Computed density of states near the Fermi level, surface energy and work function of films that contain silicon

We calculated the density of states near the Fermi level, surface energy and work function of 13 films that contain silicon. The method was r2SCAN, and the program was VASP 6.6.1. The results are in the table.

```
crystal         crystal structure    film  DOS within 0.2 eV of the Fermi level (states/eV per atom)  surface energy (J/m²)  work function (eV)
TaWSi(010)                   Ima2   9.0 Å                                                        0.8                  3.210                 4.0
NbSi3C4(11-20)                R3m   4.7 Å                                                        0.2                  2.433                 4.6
WSi2(110)                  I4/mmm   4.5 Å                                                        0.6                  2.366                 4.4
CoNiSiGe(010)              Pmc2_1  11.6 Å                                                        0.3                  2.153                 4.3
TiTaSi4(010)                 Amm2   5.3 Å                                                        0.6                  2.034                 4.7
Sc2Pt3Si2(010)               Pbam   4.3 Å                                                        0.6                  1.871                 3.8
TiSiGe(010)                  Fdd2  10.8 Å                                                        0.6                  1.841                 4.0
HfTiSiGe(010)              P2_1/m   7.4 Å                                                        0.6                  1.752                 3.8
ZrTiSi4(010)                  P-1  15.1 Å                                                        0.3                  1.671                 3.8
ZrCuSiP(100)               P4/nmm   3.6 Å                                                        0.3                  1.644                 4.7
Si6GeC(11-20)                 R3m   9.2 Å                                                        0.2                  1.366                 5.1
TiSi(010)                    Cmmm   8.2 Å                                                        0.7                  1.196                 3.5
IrRuSi2(110)               P4/mmm  19.0 Å                                                        0.4                  0.541                 4.8
```

TaWSi(010) had the highest surface energy in the table, 3.210 J/m². IrRuSi2(110) had the lowest, 0.541 J/m². In these crystals, the density of states near the Fermi level did not follow the surface energy in any clear way.